Crystals of space group C2/m: shear modulus and Debye temperature

Calculated data: shear modulus and Debye temperature of 9 crystals of space group C2/m. Method: LDA. Program: CP2K.

```
crystal      shear modulus (GPa)  elastic Debye temperature (K)
Pb7TeSe6                      33                          213.2
Ti2SiGe                       62                          454.3
ScInCu2O4                     40                          380.6
Al3Cu                         41                          429.7
GeSn2Te2Se2                   16                          177.8
Ca6Ge2SO                      24                          321.6
Ge7TeSe6                      52                          344.1
GeSn2Te4                      16                          168.7
Sn7TeSe6                      33                          250.3
```

Shear modulus and Debye temperature tend to rise together. Where the shear modulus is higher, the Debye temperature is mostly higher. Compare Pb7TeSe6 with Ca6Ge2SO. Pb7TeSe6 has the higher shear modulus (33 GPa against 24 GPa), but its Debye temperature is lower (213.2 K against 321.6 K). For Ge7TeSe6 344.1 K, Sn7TeSe6 250.3 K, Pb7TeSe6 213.2 K, only one element differs, going down its group. Each step lowers the Debye temperature.